### Films with (110) faces: mean nearest-neighbour distance, work function and density of states near the Fermi level

For 8 films with (110) faces, the mean nearest-neighbour distance, work function and density of states near the Fermi level were calculated with PBEsol using VASP, and the results are given below.

```
crystal         crystal structure                     film  mean nearest-neighbour distance (Å)  work function (eV)  DOS within 0.2 eV of the Fermi level (states/eV per atom)
Pd8Mo(110)                 I4/mmm                    5.8 Å                               2.6623               4.967                                                        0.9
Zr2HfN3(110)               I4/mmm                    4.5 Å                               2.1963               2.598                                                        0.5
LiZn2HgP2(110)                  –   8 Å, Hg at the surface                               2.4666               4.946                                                        0.4
Cu(110)                       fcc                    7.6 Å                               2.4580               4.558                                                        0.3
AlCu2Ag2(110)                I4mm                    4.2 Å                               2.5128               4.613                                                        0.5
Mg5Au2Rh3(110)                  –  11 Å, Au at the surface                               2.6542               4.184                                                        0.4
YNbPd(110)                   I4mm                    9.1 Å                               2.6532               3.360                                                        1.1
LiHg(110)               CsCl type                    9.2 Å                               2.8025               3.606                                                        0.4
```

At 1.1 states/eV per atom, the density of states near the Fermi level of YNbPd(110) is the highest in the table. The lowest is that of Cu(110), at 0.3 states/eV per atom. Within this table, the density of states near the Fermi level does not follow the mean nearest-neighbour distance in any clear way.